## Defect formation energy, maximum shift of a host atom and outward shift of the neighbours of zirconium vacancies, calculated

We calculated defect formation energy, maximum shift of a host atom and outward shift of the neighbours for 9 zirconium vacancies. The runs used SevenNet-0+D3(BJ) in SevenNet. Results are in the table.

| crystal | crystal structure | defect | defect formation energy (eV) | max. shift of a host atom (Å) | mean outward shift of neighbours (Å) |
|---|---|---|---|---|---|
| ZrHfO4 | I4_1/a | Zr vacancy, cell of 23 atoms | 15.6 | 0.350 | 0.2 |
| ZrSiC2 | P3m1 | Zr vacancy (site 2 of 3), cell of 35 atoms | 7.6 | 0.190 | 0.1 |
| Zr2HfSe6 | P-3m1 | Zr vacancy, cell of 35 atoms | 6.3 | 0.168 | −0.1 |
| Zr2Hf3Se7S3 | P3m1 | Zr vacancy (site 1 of 2), cell of 59 atoms | 5.4 | 1.016 | −0.1 |
| ZrHfSe4 | P-3m1 | Zr vacancy, cell of 35 atoms | 6.5 | 0.266 | −0.3 |
| Zr2SiGeO8 | I-4 | Zr vacancy (site 2 of 2), cell of 23 atoms | 16.4 | 0.477 | 0.2 |
| ZrS2 | – | Zr vacancy, sheet, cell of 35 atoms | 2.0 | 1.715 | −0.3 |
| ZrSe2 | CdI2 type | Zr vacancy, cell of 23 atoms | 5.6 | 0.479 | 0.0 |
| BaZrO3 | I4/mcm | Zr vacancy, cell of 29 atoms | 16.0 | 0.170 | 0.1 |

- The defect formation energy of the Zr vacancy in Zr2SiGeO8 is the highest in the set (16.4 eV). The defect formation energy of the Zr vacancy in ZrS2 is the lowest (2.0 eV).
- The trend is positive. Crystals whose defect formation energy is higher usually show a larger outward shift of the neighbours.
- An exception: the Zr vacancy in ZrHfSe4 has a higher defect formation energy than the Zr vacancy in Zr2Hf3Se7S3 (6.5 eV, 5.4 eV), but a smaller outward shift of the neighbours (−0.3 Å, −0.1 Å).
- For crystals that contain oxygen (3 of them), the average defect formation energy is 16.0 eV. For the others it is 5.6 eV.